The following table holds density of states near the Fermi level, change in volume per atom and distance to the site's neighbours of 11 point defects in crystals that contain tin, as computed with LDA in Quantum ESPRESSO 7.5.

```
crystal	crystal structure	defect	DOS within 0.4 eV of the Fermi level (states/eV per atom)	change in volume (%)	mean distance to neighbours (Å)
Si3Ge4Sn	R3m	25% As	0.244	1.224	2.46
Si4GeSn3	P-43m	25% Ga	0.316	1.125	2.55
GeSn	zinc blende	25% In	0.299	-0.417	2.60
SiGeSn2	R3m	14.3% In	0.171	0.692	2.66
Sn	P6_3/mmc	2.78% As	0.164	-0.912	2.71
Si2GeSn	P3m1	25% In	0.183	4.620	2.73
CuAu2Sn3	Cmc2_1	16.7% As	0.360	-1.964	2.73
CuSn	NiAs type	25% Au	0.319	5.493	2.75
NiAg5Sn2	Pmm2	25% Ge	0.320	-0.883	2.79
AuSn	NiAs type	25% Ga	0.379	1.107	2.80
Ti2Sn	P6_3/mmc	25% Sb	0.956	-0.132	2.87
```

The table shows the distance to the site's neighbours mostly following the density of states near the Fermi level: higher density of states near the Fermi level, larger distance to the site's neighbours. Not every pair follows the pattern. For Si3Ge4Sn with 25% As and Sn with 2.78% As, the densities of states near the Fermi level are 0.244 states/eV per atom and 0.164 states/eV per atom, so Si3Ge4Sn with 25% As has the higher density of states near the Fermi level, yet the distances to the site's neighbours are 2.46 Å and 2.71 Å, and the distance to the site's neighbours of Si3Ge4Sn with 25% As is the smaller one.